Crystals that contain phosphorus and their formation energy and density of states near the Fermi level

This section treats 8 crystals that contain phosphorus. The table gives their formation energy and density of states near the Fermi level, each computed with r2SCAN in VASP.

```
crystal             formation energy (eV/atom)  DOS within 0.2 eV of the Fermi level (states/eV per atom)
In3AsP2 (I4/mmm)                        −0.103                                                       0.49
Zn2PBr (P-6m2)                          −0.201                                                       0.12
Ga2PN (P-3m1)                            0.314                                                       0.32
Mn2P (I4/mcm)                           −0.007                                                       1.05
La2PO2 (I4/mmm)                         −2.873                                                       0.25
Ta2NbMoP4 (P3m1)                        −0.938                                                       0.30
Hg3P2 (Pn-3m)                            0.486                                                       0.36
Cs2HgPBr6 (P4/mmm)                      −1.143                                                       0.12
```

On the whole, the density of states near the Fermi level grows with the formation energy, although the trend admits exceptions. Compare Ga2PN with In3AsP2. The formation energy of Ga2PN is higher (0.314 eV/atom against −0.103 eV/atom), while its density of states near the Fermi level is lower (0.32 states/eV per atom against 0.49 states/eV per atom). A comparison of Hg3P2 with Mn2P gives one more exception. The formation energy is higher for Hg3P2 (0.486 eV/atom) than for Mn2P (−0.007 eV/atom), but the density of states near the Fermi level is lower for Hg3P2 (0.36 states/eV per atom) than for Mn2P (1.05 states/eV per atom).